## Band gaps computed for a set of crystals of space group R3 that contain chlorine

The table lists band gaps for 6 crystals of space group R3 that contain chlorine, calculated with PBEsol in GPAW. The mean atomic mass is not a result of the calculations, but follows directly from the chemical formula.

```
crystal      band gap (eV)  mean atomic mass (u)
MnCdAu2Cl6             1.1                  77.4
MnCdAg2Cl6             1.3                  59.6
MnCdCu2Cl6             1.5                  50.7
MnIn2CdCl6             1.7                  61.0
Mg2Ge2N3Cl3            1.8                  34.2
NaLiMn2Cl6             2.0                  35.3
```

The largest band gap in the table belongs to NaLiMn2Cl6 (2.0 eV), the smallest to MnCdAu2Cl6 (1.1 eV). In most pairs of crystals, the one with the higher mean atomic mass has the smaller band gap. A departure from this pattern is seen for MnIn2CdCl6 and MnCdAg2Cl6. Their mean atomic masses are 61.0 u and 59.6 u, so MnIn2CdCl6 has the higher mean atomic mass, but the band gaps are 1.7 eV and 1.3 eV, so the band gap of MnIn2CdCl6 is larger. As is common for PBEsol, the calculated band gaps are usually below the measured values.